Calculated density of states near the Fermi level and Fermi velocity of crystals that contain nickel

We calculated the density of states near the Fermi level and Fermi velocity for 9 crystals that contain nickel and collected the results in the table below. The method was PBE+D2, and the program was Quantum ESPRESSO. The structures used here came from an earlier relaxation with PBE. The mean atomic mass depended only on the formula, so it was not part of the calculated results. We should add that not every crystal in this list is known to be makeable. Calculations like ours do not show this, and some of the crystals exist only on paper.

\begin{tabular}{lrrr}
\hline
crystal & mean atomic mass (u) & DOS within 0.2 eV of the Fermi level (states/eV per atom) & mean Fermi velocity (×10⁵ m/s) \\
\hline
Al2NiCu (P4/mmm) & 44.1 & 0.23 & 9.22 \\
ZnNi (P4/mmm) & 62.0 & 0.31 & 7.28 \\
Ni2SiGe (Pmm2) & 54.5 & 0.32 & 5.73 \\
Al2NiAg (R3m) & 55.1 & 0.50 & 5.26 \\
MnNi2Sb (Heusler) & 73.5 & 0.58 & 4.32 \\
FeCoNiPd (Pmmm) & 70.0 & 0.78 & 3.33 \\
AlCoNi (P3m1) & 48.2 & 0.95 & 2.30 \\
MnCoNiPd (Pmmm) & 69.7 & 1.04 & 2.87 \\
CoNiPdRu (Pmmm) & 81.3 & 1.25 & 2.71 \\
\hline
\end{tabular}

The highest Fermi velocity in the table belonged to Al2NiCu, with 9.22 ×10⁵ m/s, and the lowest to AlCoNi, with 2.30 ×10⁵ m/s. The Fermi velocity and the density of states near the Fermi level tended to move in opposite directions. Crystals whose Fermi velocity was higher mostly had a density of states near the Fermi level that was lower. Not all crystals followed this. Compared with AlCoNi, MnCoNiPd had a higher Fermi velocity, 2.87 ×10⁵ m/s against 2.30 ×10⁵ m/s, and still a higher density of states near the Fermi level, 1.04 states/eV per atom against 0.95 states/eV per atom. The mean Fermi velocity was 2.80 ×10⁵ m/s for the 4 crystals that contain cobalt and 6.36 ×10⁵ m/s for all the others.